## Calculated longitudinal speed of sound, shear modulus and Debye temperature of crystals of space group Cmmm

We calculated the longitudinal speed of sound, shear modulus and Debye temperature of 10 crystals of space group Cmmm using PET-OMat-S as implemented in UPET 0.3.1, and the results are collected in the following table.

| crystal | longitudinal speed of sound (km/s) | shear modulus (GPa) | elastic Debye temperature (K) |
|---|---|---|---|
| CrWSi4 | 7.53 | 162.15 | 652.41 |
| NbWSi4 | 7.02 | 137.69 | 578.97 |
| TiTa2NbO8 | 6.63 | 87.91 | 504.78 |
| Al8CoNi5Cu2 | 6.38 | 68.04 | 490.28 |
| TiMo3 | 5.87 | 73.05 | 383.66 |
| CoRu | 5.86 | 135.85 | 505.86 |
| TiCo2Mo | 5.81 | 59.61 | 380.83 |
| Fe2Ni9Pt | 5.50 | 89.52 | 438.77 |
| BaNi3O4 | 4.92 | 42.16 | 380.65 |
| SnPb3S4 | 3.61 | 26.60 | 220.19 |

- The highest longitudinal speed of sound in the table is found for CrWSi4, at 7.53 km/s, and the lowest for SnPb3S4, at 3.61 km/s.
- Across the table, the Debye temperature generally follows the longitudinal speed of sound: where the longitudinal speed of sound is higher, the Debye temperature is usually higher too.
- Not all pairs follow the trend. For Al8CoNi5Cu2, the longitudinal speed of sound is higher than for CoRu (6.38 km/s against 5.86 km/s), while the Debye temperature of Al8CoNi5Cu2 (490.28 K) is lower than that of CoRu (505.86 K).